# Properties of crystals of space group F-43m that contain vanadium: mean nearest-neighbour distance, minimum optical phonon frequency, elastic constant C12 and maximum zone-centre phonon frequency without LO shift

Calculations with SevenNet-0 in SevenNet supplied the mean nearest-neighbour distance, minimum optical phonon frequency, elastic constant C12 and maximum zone-centre phonon frequency without LO shift shown below for 7 crystals of space group F-43m that contain vanadium.

```
crystal	mean nearest-neighbour distance (Å)	min. optical phonon at Γ (cm⁻¹)	C12 (GPa)	max. phonon at Γ, no LO shift (cm⁻¹)
V4GaTe8	2.68	60.05	8	208.9
V4AlTe8	2.67	58.82	11	269.7
V4AlSe8	2.43	67.85	39	314.6
V4FeS8	2.30	92.75	52	365.0
VMnAlCo	2.51	109.22	143	287.8
HfVMnOs	2.69	101.52	152	164.9
TaNbV4	2.67	79.26	179	164.4
```

The maximum zone-centre phonon frequency without LO shift ranges from 164.4 cm⁻¹ for TaNbV4 to 365.0 cm⁻¹ for V4FeS8. As a rule, though not without exceptions, the crystals whose maximum zone-centre phonon frequency without LO shift is higher have the smaller mean nearest-neighbour distance. One exception is V4GaTe8: its maximum zone-centre phonon frequency without LO shift of 208.9 cm⁻¹ is higher than the 164.4 cm⁻¹ of TaNbV4, but its mean nearest-neighbour distance, 2.68 Å, is larger than that of TaNbV4, 2.67 Å. Among the entries, 3 crystals contain aluminium. Their mean maximum zone-centre phonon frequency without LO shift is 290.7 cm⁻¹, while that of the others is 225.8 cm⁻¹.